### Values of longitudinal speed of sound, estimated Vickers hardness, transverse speed of sound and band gap for a set of crystals of space group Cm

Here we have 6 crystals of space group Cm. For each one the table gives the longitudinal speed of sound, estimated Vickers hardness, transverse speed of sound and band gap. These are calculated values, from PBEsol runs in the unnamed plane-wave code. Band gaps calculated with PBEsol are usually smaller than measured ones.

| crystal | longitudinal speed of sound (km/s) | estimated Vickers hardness (GPa) | transverse speed of sound (km/s) | band gap (eV) |
|---|---|---|---|---|
| AlGa5As2P4 | 5.8 | 7.32 | 3.36 | 1.29 |
| Ge7Sn | 4.7 | 6.17 | 2.76 | 0.00 |
| Ga3In3SbAs5 | 4.2 | 4.59 | 2.35 | 0.00 |
| AlIn2BP4 | 5.8 | 6.26 | 3.21 | 0.20 |
| Si6GeSn | 6.7 | 7.98 | 3.93 | 0.31 |
| AlInBP3 | 6.7 | 8.14 | 3.82 | 0.47 |

Now group the crystals. Take the 3 that contain phosphorus. Their band gap averages 0.65 eV. For the rest, the average is 0.10 eV. A rough rule holds in this set. A larger band gap tends to come with a higher estimated Vickers hardness. Treat it as a tendency only. The trend does not hold for every pair. Compare AlGa5As2P4 with Si6GeSn. The band gap of AlGa5As2P4 is 1.29 eV, that of Si6GeSn is 0.31 eV. But the estimated Vickers hardness of AlGa5As2P4 is lower, at 7.32 GPa against 7.98 GPa.